Table: minimum direct gap and mean nearest-neighbour distance for crystals that contain molybdenum

Below are calculated minimum direct gap and mean nearest-neighbour distance for 10 crystals that contain molybdenum. The method throughout is vdW-DF-cx, and the code is SIESTA. We list the mean atomic mass for reference only, since it comes from the formula and not from the calculations.

| crystal | structure | minimum direct gap (eV) | mean nearest-neighbour distance (Å) | mean atomic mass (u) |
|---|---|---|---|---|
| Mo2Se3S | P3m1 | 1.2 | 2.51 | 77 |
| ZrMo2O8 | C2/c | 2.8 | 1.84 | 37 |
| WMoTe4 | P-3m1 | 0.9 | 2.74 | 132 |
| MoSe2 | P6_3/mmc | 1.4 | 2.55 | 85 |
| ZrMo2O8 | P-3m1 | 3.0 | 1.80 | 37 |
| MoSeS | P-3m1 | 1.6 | 2.46 | 69 |
| WMoS4 | P-3m1 | 1.5 | 2.41 | 68 |
| WMoSe4 | P-3m1 | 1.3 | 2.55 | 99 |
| WMo2Te4Se2 | P3m1 | 0.6 | 2.68 | 116 |
| Mo2SeS3 | P3m1 | 1.4 | 2.44 | 61 |

If you sort by minimum direct gap, you will see the mean nearest-neighbour distance fall as the minimum direct gap rises for most of the crystals, though not for every one. Take MoSe2 (minimum direct gap 1.4 eV, mean nearest-neighbour distance 2.55 Å) and Mo2Se3S (minimum direct gap 1.2 eV, mean nearest-neighbour distance 2.51 Å). The first has the larger minimum direct gap, but its mean nearest-neighbour distance is larger, which goes against the trend. Look at WMoS4 1.5 eV, WMoSe4 1.3 eV, WMoTe4 0.9 eV. One element is swapped for the next one down its group each time, and the minimum direct gap decreases at every step. For the 4 entries that contain tungsten, the mean minimum direct gap comes to 1.1 eV. For all other entries it is 1.9 eV.